Computed mean nearest-neighbour distance, minimum optical phonon frequency, maximum zone-centre phonon frequency without LO shift and density of selected crystals that contain zinc

The table lists the mean nearest-neighbour distance, minimum optical phonon frequency, maximum zone-centre phonon frequency without LO shift and density of 10 crystals that contain zinc, calculated with CHGNet 0.3.0+D3(BJ) in the chgnet package.

```json
[
  {"crystal": "ZnCdTe2 (P3m1)", "mean nearest-neighbour distance (Å)": 2.6862, "min. optical phonon at Γ (cm⁻¹)": 16, "max. phonon at Γ, no LO shift (cm⁻¹)": 154.54, "density (g/cm³)": 5.8},
  {"crystal": "ZnTe (P6_3mc)", "mean nearest-neighbour distance (Å)": 2.6358, "min. optical phonon at Γ (cm⁻¹)": 15, "max. phonon at Γ, no LO shift (cm⁻¹)": 163.62, "density (g/cm³)": 5.7},
  {"crystal": "ZnCdSe2 (P3m1)", "mean nearest-neighbour distance (Å)": 2.4960, "min. optical phonon at Γ (cm⁻¹)": 33, "max. phonon at Γ, no LO shift (cm⁻¹)": 190.97, "density (g/cm³)": 5.5},
  {"crystal": "ZnHgSeS (P3m1)", "mean nearest-neighbour distance (Å)": 2.4243, "min. optical phonon at Γ (cm⁻¹)": 32, "max. phonon at Γ, no LO shift (cm⁻¹)": 269.42, "density (g/cm³)": 6.5},
  {"crystal": "ZnCdSeS (P3m1)", "mean nearest-neighbour distance (Å)": 2.4077, "min. optical phonon at Γ (cm⁻¹)": 54, "max. phonon at Γ, no LO shift (cm⁻¹)": 261.70, "density (g/cm³)": 5.0},
  {"crystal": "MgZnSeS (P3m1)", "mean nearest-neighbour distance (Å)": 2.3818, "min. optical phonon at Γ (cm⁻¹)": 54, "max. phonon at Γ, no LO shift (cm⁻¹)": 306.86, "density (g/cm³)": 3.7},
  {"crystal": "CdZnS2 (P3m1)", "mean nearest-neighbour distance (Å)": 2.3741, "min. optical phonon at Γ (cm⁻¹)": 40, "max. phonon at Γ, no LO shift (cm⁻¹)": 291.68, "density (g/cm³)": 4.5},
  {"crystal": "Zn2SeS (P3m1)", "mean nearest-neighbour distance (Å)": 2.3705, "min. optical phonon at Γ (cm⁻¹)": 20, "max. phonon at Γ, no LO shift (cm⁻¹)": 281.10, "density (g/cm³)": 4.8},
  {"crystal": "Zn2SeS (P-4m2)", "mean nearest-neighbour distance (Å)": 2.3645, "min. optical phonon at Γ (cm⁻¹)": 88, "max. phonon at Γ, no LO shift (cm⁻¹)": 266.33, "density (g/cm³)": 4.8},
  {"crystal": "ZnS (wurtzite)", "mean nearest-neighbour distance (Å)": 2.3323, "min. optical phonon at Γ (cm⁻¹)": 85, "max. phonon at Γ, no LO shift (cm⁻¹)": 278.47, "density (g/cm³)": 4.1}
]
```

- ZnHgSeS has the highest density (6.5 g/cm³) and MgZnSeS the lowest (3.7 g/cm³).
- Crystals with a larger mean nearest-neighbour distance mostly also have a higher density.
- This does not hold for MgZnSeS and Zn2SeS (P-4m2): MgZnSeS has the larger mean nearest-neighbour distance of the two, 2.3818 Å compared with 2.3645 Å, while its density of 3.7 g/cm³ is lower than the 4.8 g/cm³ of Zn2SeS (P-4m2).
- The mean density is 4.8 g/cm³ for the 7 crystals that contain sulfur and 5.7 g/cm³ for all other crystals in the table.